The table gives band gaps of 10 crystals that contain oxygen. These are calculated values, obtained with revPBE in FLEUR. Geometry relaxation was done with a different method, PBE, before these calculations. The calculations do not give the mean atomic mass. The formula fixes it.

| crystal | structure | band gap (eV) | mean atomic mass (u) |
|---|---|---|---|
| LiNiO2 | R-3m | 0.0 | 24.4 |
| NiO | rock salt | 0.0 | 37.3 |
| AlInCu2O4 | P-3m1 | 0.6 | 41.6 |
| Zr2HfO6 | P-3m1 | 3.4 | 50.8 |
| Ce2ZrO6 | P-3m1 | 1.8 | 51.9 |
| LuAl2BiO6 | R3 | 3.1 | 53.4 |
| BaSn2PbO6 | P4/mmm | 0.8 | 67.8 |
| Ba2LaTaO6 | R-3 | 3.7 | 69.1 |
| CoPtO2 | R-3m | 0.0 | 71.5 |
| InAg2AuO2 | P2_1/m | 0.0 | 93.3 |

The band gap does not follow the mean atomic mass in any clear way in this set. Compare BaSn2PbO6 and Ba2LaTaO6. Mean atomic mass: 67.8 u and 69.1 u, almost equal. Band gap: 0.8 eV and 3.7 eV, clearly apart. Measured band gaps are usually larger than those calculated with revPBE.